# Point defects in crystals that contain antimony: computed maximum shift of a host atom, outward shift of the neighbours and defect formation energy

The table summarizes the maximum shift of a host atom, outward shift of the neighbours and defect formation energy computed for 15 point defects in crystals that contain antimony, using the PBEsol method as implemented in VASP.

```
crystal     crystal structure                                                              defect  max. shift of a host atom (Å)  mean outward shift of neighbours (Å)  defect formation energy (eV)
LuNiSb           half-Heusler                                        Sb vacancy, cell of 23 atoms                           0.13                                  0.13                           4.6
Ga2InSb3                I-4m2                         Sb vacancy (next to 4 Ga), cell of 29 atoms                           0.65                                 -0.54                           3.0
Ga3Sb2As                I-4m2                                        As vacancy, cell of 29 atoms                           0.55                                 -0.40                           2.9
BiSbTeSe2                   –                                 Sb vacancy, sheet, cell of 19 atoms                           0.30                                 -0.05                           2.5
In3Sb2As                 P3m1                In vacancy (next to 1 As and 3 Sb), cell of 23 atoms                           0.48                                 -0.46                           2.3
In3SbAs2                   Cm                          In vacancy (site 1 of 6), cell of 23 atoms                           2.20                                 -0.62                           2.1
Ga7Sb2As4P                R3m                   As-on-Ga antisite (site 5 of 7), cell of 42 atoms                           0.14                                  0.12                           2.0
AlGaIn2Sb4                R3m                                        Al vacancy, cell of 31 atoms                           0.85                                 -0.35                           2.0
AlInSbP                 P-4m2                                 In-on-Sb antisite, cell of 32 atoms                           0.12                                  0.01                           1.5
Sb4AsTe4Br                  –                   Sb vacancy (site 4 of 4), sheet, cell of 19 atoms                           2.10                                 -0.35                           1.3
BiSbTe3                     –  Sb-on-Te antisite (next to 4 Bi and 2 Sb), sheet, cell of 20 atoms                           0.07                                 -0.06                           1.2
Ga3SbP2                 I-4m2                                  Sb-on-P antisite, cell of 30 atoms                           0.25                                  0.21                           0.6
AlGa2InSb4                 Cm                                 Ga-on-Al antisite, cell of 32 atoms                           0.02                                 -0.02                           0.0
HfTiCuSb3                Pmm2                                 Hf-on-Ti antisite, cell of 24 atoms                           0.07                                  0.05                          -0.1
AlIn3SbAs3                R3m                                 Al-on-In antisite, cell of 32 atoms                           0.15                                 -0.14                          -0.3
```

The largest maximum shift of a host atom is found for the In vacancy in In3SbAs2 (2.20 Å), the smallest for the Ga-on-Al antisite in AlGa2InSb4 (0.02 Å). In most cases, the outward shift of the neighbours is smaller where the maximum shift of a host atom is larger. One counterexample is found in the Sb-on-P antisite in Ga3SbP2, whose maximum shift of a host atom is larger than that of the Sb-on-Te antisite in BiSbTe3 (0.25 Å against 0.07 Å) while its outward shift of the neighbours is larger (0.21 Å against -0.06 Å). The 6 crystals that contain arsenic show a mean maximum shift of a host atom of 0.94 Å, compared with 0.27 Å for the remaining ones. The defects considered are neutral, and the pure elements serve as reference for the exchanged atoms in their energies.